# Computed maximum zone-centre phonon frequency without LO shift, mean nearest-neighbour distance and Fermi velocity: crystals of space group Cmmm

This page collects calculated maximum zone-centre phonon frequency without LO shift, mean nearest-neighbour distance and Fermi velocity for 9 crystals of space group Cmmm. The calculations were carried out in SIESTA 5.4.2 at the PBEsol level. The mean atomic mass is derived from the formula of each crystal rather than calculated.

| crystal | max. phonon at Γ, no LO shift (cm⁻¹) | mean nearest-neighbour distance (Å) | mean atomic mass (u) | mean Fermi velocity (×10⁵ m/s) |
|---|---|---|---|---|
| VW | 280 | 2.631 | 117.4 | 5.1 |
| TaGa | 244 | 2.745 | 125.3 | 5.8 |
| TiMo | 239 | 2.651 | 71.9 | 4.6 |
| NbW | 235 | 2.775 | 138.4 | 7.6 |
| TiV | 201 | 2.670 | 49.4 | 3.0 |
| InCu2Sn | 190 | 2.879 | 90.2 | 10.6 |
| HfMo | 179 | 2.761 | 137.2 | 5.5 |
| Cu2SnSb | 162 | 2.910 | 91.9 | 10.6 |
| HfW | 156 | 2.835 | 181.2 | 5.2 |

In general, the mean nearest-neighbour distance is smaller where the maximum zone-centre phonon frequency without LO shift is higher. This does not hold for every pair. TaGa has a higher maximum zone-centre phonon frequency without LO shift than TiMo (244 cm⁻¹ against 239 cm⁻¹), but a larger mean nearest-neighbour distance (2.745 Å against 2.651 Å). The highest maximum zone-centre phonon frequency without LO shift in the table is found for VW (280 cm⁻¹), the lowest for HfW (156 cm⁻¹).